# Calculated Debye temperature, bulk modulus, longitudinal speed of sound and Poisson's ratio of elemental crystals

Listed below are the calculated Debye temperature, bulk modulus, longitudinal speed of sound and Poisson's ratio of 8 elemental crystals. All values come from PBE+D3 calculations carried out in CP2K 2026.2.

| crystal | elastic Debye temperature (K) | bulk modulus (GPa) | longitudinal speed of sound (km/s) | Poisson's ratio |
|---|---|---|---|---|
| In (I4/mmm) | 96.8 | 39.02 | 2.5 | 0.44 |
| Sn (I4/mmm) | 119.6 | 47.50 | 2.9 | 0.42 |
| Te (P3_121) | 184.9 | 30.99 | 3.0 | 0.23 |
| Au (fcc) | 132.3 | 158.64 | 3.1 | 0.44 |
| As (Pm-3m) | 317.6 | 80.96 | 4.7 | 0.28 |
| Ge (diamond) | 339.2 | 57.78 | 4.8 | 0.19 |
| Cu (fcc) | 389.9 | 164.46 | 5.2 | 0.33 |
| Al (fcc) | 478.0 | 84.26 | 6.9 | 0.31 |

On the whole, a higher longitudinal speed of sound goes together with a higher bulk modulus in this table. The tendency does not hold for every pair. For Ge, the longitudinal speed of sound is higher than for Au (4.8 km/s and 3.1 km/s), but the bulk modulus is lower (57.78 GPa and 158.64 GPa). The highest bulk modulus in the table belongs to Cu, at 164.46 GPa, and the lowest to Te, at 30.99 GPa.